Band gaps for a set of crystals that contain sodium

The table lists the band gaps of 10 crystals that contain sodium, calculated with PBE+D3 in CP2K. The geometries were taken from earlier relaxations with PBEsol. Unlike the other columns, the mean atomic mass is not calculated but taken from the formula.

| crystal | structure | band gap (eV) | mean atomic mass (u) |
|---|---|---|---|
| Na5InGe2 | P2_1/m | 0.000 | 46.88 |
| KNa3Al2In2 | P-4m2 | 0.000 | 48.96 |
| CsBaNa4 | P-6m2 | 0.000 | 60.37 |
| KBaNa4 | P-6m2 | 0.000 | 44.73 |
| CsKBa2Na8 | P3m1 | 0.000 | 52.55 |
| Rb2NaAuO | P4/mmm | 0.562 | 81.38 |
| Na2Li2SeO | R3m | 1.596 | 25.81 |
| NaAg3I4 | P-43m | 1.802 | 106.78 |
| Na2ZnBr4 | Pnma | 3.815 | 61.57 |
| Na2BrCl | P4/mmm | 4.589 | 40.33 |

A clear trend of the mean atomic mass with the band gap is not found for these crystals. Averaged over the 3 crystals that contain potassium, the band gap is 0.000 eV, compared with 1.766 eV for the remaining crystals.